For each of 11 crystals that contain germanium, the table lists the longitudinal speed of sound, Young's modulus and elastic constant C12. These are computed values, obtained with PBEsol as implemented in Quantum ESPRESSO.

| crystal | structure | longitudinal speed of sound (km/s) | Young's modulus (GPa) | C12 (GPa) |
|---|---|---|---|---|
| PdSiGe | I-4m2 | 4.33 | 30.22 | 128 |
| NaGe3 | Cu3Au type | 3.90 | 50.06 | 46 |
| GeSn | P-3m1 | 3.75 | 56.03 | 37 |
| ZnGeP2 | I-42d | 6.01 | 128.05 | 60 |
| SiGe3 | P-4m2 | 5.60 | 129.22 | 22 |
| SiGe | P-6m2 | 6.30 | 137.24 | 46 |
| YRu2Ge2 | I4/mmm | 5.26 | 163.97 | 103 |
| CaCo2Ge2 | I4/mmm | 5.59 | 170.36 | 72 |
| ZrHfSiGeO8 | I-4m2 | 7.53 | 252.05 | 79 |
| Hf3GeO8 | R-3 | 6.40 | 274.36 | 202 |
| HfGeO4 | P-42_1m | 6.83 | 291.43 | 179 |

No crystal in the table exceeds the longitudinal speed of sound of ZrHfSiGeO8, which is 7.53 km/s, and none falls below that of GeSn, which is 3.75 km/s. If one sorts the crystals by longitudinal speed of sound, the Young's modulus mostly increases along with it: a higher longitudinal speed of sound tends to come with a higher Young's modulus.

The tendency does not hold for ZnGeP2 and YRu2Ge2. With 6.01 km/s against 5.26 km/s, ZnGeP2 has the higher longitudinal speed of sound, but with 128.05 GPa against 163.97 GPa, its Young's modulus is lower. The longitudinal speed of sound hardly differs between SiGe (6.30 km/s) and Hf3GeO8 (6.40 km/s), while the Young's modulus does: 137.24 GPa for SiGe, 274.36 GPa for Hf3GeO8.